Table of change in volume per atom and distance to the site's neighbours for point defects in crystals that contain copper

This table covers 8 point defects in crystals that contain copper. Their change in volume per atom and distance to the site's neighbours were calculated with PET-OMat-S+D3(BJ) using UPET.

| crystal | crystal structure | defect | change in volume (%) | mean distance to neighbours (Å) |
|---|---|---|---|---|
| CsCuO | Cmcm | Co-doped, cell of 36 atoms | 0.40 | 1.81 |
| AlCuO2 | P6_3/mmc | Si-doped, cell of 32 atoms | -0.66 | 1.82 |
| AlGaCu2O4 | P-3m1 | 25% Mg | 2.67 | 2.02 |
| CuScO2 | P6_3/mmc | 6.25% P | 0.28 | 2.15 |
| CuInS2 | I-42d | 25% Pt | 1.84 | 2.36 |
| Cu2SnS3 | Cc | 16.7% P | -0.25 | 2.36 |
| LaCuO2 | R-3m | Sr-doped, cell of 32 atoms | 0.40 | 2.52 |
| TaCu3S4 | P-43m | Br-doped, cell of 32 atoms | 0.27 | 2.62 |

Sorting the table by distance to the site's neighbours does not bring the changes in volume per atom into any clear order. Of the crystals listed, Br-doped TaCu3S4 has the largest distance to the site's neighbours, 2.62 Å, and Co-doped CsCuO the smallest, 1.81 Å. A mean distance to the site's neighbours of 2.45 Å holds for the 3 crystals that contain sulfur. For the remaining crystals it is 2.06 Å.